This report covers 8 point defects in crystals that contain oxygen. For each of them I calculated the maximum atomic spin moment and substitution energy with PBEsol in VASP 6.6.1, and the table gives the values.

```
crystal     crystal structure                      defect  max. spin moment of an atom (μB)  substitution energy (eV)
BaTiO3                   Amm2  Gd-doped, cell of 40 atoms                             6.651                     2.418
MgMn4O6                   P-1  Fe-doped, cell of 33 atoms                             4.156                     0.852
BaAl2Si2O8                P-3  Ga-doped, cell of 39 atoms                             0.365                     6.141
Zn2SiO4                 I-42d  Ga-doped, cell of 28 atoms                             0.104                     5.271
Hf2GeO6                  C222  In-doped, cell of 36 atoms                             0.143                     3.809
CoPtO2                   R-3m  Fe-doped, cell of 28 atoms                             0.753                    -0.013
TaNbO5                 Pmc2_1   N-doped, cell of 28 atoms                             0.453                     4.407
ZrO2                 P4_2/nmc  Gd-doped, cell of 24 atoms                             6.658                     2.380
```

The maximum atomic spin moment ranges from 0.104 μB for Ga-doped Zn2SiO4 to 6.658 μB for Gd-doped ZrO2. Broadly, a crystal with a larger maximum atomic spin moment has a lower substitution energy in these results. I note an exception in Gd-doped BaTiO3 compared with Fe-doped CoPtO2: its maximum atomic spin moment is larger (6.651 μB versus 0.753 μB), while its substitution energy is higher (2.418 eV versus -0.013 eV).